Calculations with PBE in Quantum ESPRESSO gave minimum direct gap, mean nearest-neighbour distance, electron affinity and surface energy for 6 films that contain indium, as tabulated below.

| crystal | crystal structure | film | minimum direct gap (eV) | mean nearest-neighbour distance (Å) | electron affinity (eV) | surface energy (J/m²) |
|---|---|---|---|---|---|---|
| AlInO3(100) | C2/m | 19.2 Å | 2.4 | 1.8602 | 4.220 | 0.4 |
| InAlN2(11-20) | P3m1 | 10.0 Å | 1.0 | 1.9334 | 4.293 | 1.3 |
| CuInS2(110) | I-42d | 7.9 Å | 0.7 | 2.3158 | 4.439 | 0.4 |
| In5As2P3(11-20) | R3m | 4.3 Å | 1.7 | 2.5476 | 3.577 | 0.4 |
| InSb(110) | zinc blende | 18.8 Å | 0.3 | 2.8604 | 4.261 | 0.4 |
| CsInI2(10-10) | P-3m1 | 13.4 Å | 2.6 | 3.4944 | 2.651 | 0.1 |

The largest minimum direct gap in the table belongs to CsInI2(10-10) at 2.6 eV, the smallest to InSb(110) at 0.3 eV. The table shows a tendency for electron affinity to be smaller where minimum direct gap is larger. The tendency does not hold for AlInO3(100) and In5As2P3(11-20). With minimum direct gap values of 2.4 eV and 1.7 eV, the electron affinity of AlInO3(100) is larger: 4.220 eV against 3.577 eV.